The table below gives the gap between filled and empty levels, defect formation energy and maximum shift of a host atom for 6 gallium vacancies in crystals that contain nitrogen. All numbers come from PBE calculations run in Quantum ESPRESSO.

| crystal | crystal structure | defect | gap between filled and empty levels (eV) | defect formation energy (eV) | max. shift of a host atom (Å) |
|---|---|---|---|---|---|
| GaIn3N4 | Pm | Ga vacancy, cell of 31 atoms | 0.17 | 6.64 | 0.446 |
| Ga3InN4 | Pm | Ga vacancy (site 3 of 3), cell of 31 atoms | 0.18 | 6.75 | 0.305 |
| Ga3AlN4 | P-43m | Ga vacancy, cell of 31 atoms | 0.42 | 6.91 | 0.191 |
| Al2GaInN4 | Cm | Ga vacancy (site 1 of 2), cell of 31 atoms | 0.00 | 6.63 | 0.327 |
| AlGaIn2N4 | I-42m | Ga vacancy, cell of 31 atoms | 0.00 | 6.45 | 0.431 |
| Ga2PN | P3m1 | Ga vacancy (site 4 of 6), cell of 35 atoms | 0.00 | 2.49 | 0.441 |

The maximum shift of a host atom ranges from 0.191 Å for the Ga vacancy in Ga3AlN4 to 0.446 Å for the Ga vacancy in GaIn3N4. The columns for defect formation energy and maximum shift of a host atom show a trend. The maximum shift of a host atom mostly decreases as the defect formation energy increases. Comparing the Ga vacancy in GaIn3N4 and the Ga vacancy in AlGaIn2N4 shows an exception. The defect formation energy is higher for the Ga vacancy in GaIn3N4 (6.64 eV) than for the Ga vacancy in AlGaIn2N4 (6.45 eV). The maximum shift of a host atom, however, is larger for the Ga vacancy in GaIn3N4 (0.446 Å) than for the Ga vacancy in AlGaIn2N4 (0.431 Å). A similar defect formation energy does not mean a similar maximum shift of a host atom. The Ga vacancy in GaIn3N4 and the Ga vacancy in Ga3InN4 show this with a defect formation energy of 6.64 eV and 6.75 eV, but a maximum shift of a host atom of 0.446 Å and 0.305 Å. All defects here carry no charge. The energies refer to atoms exchanged with the pure elements.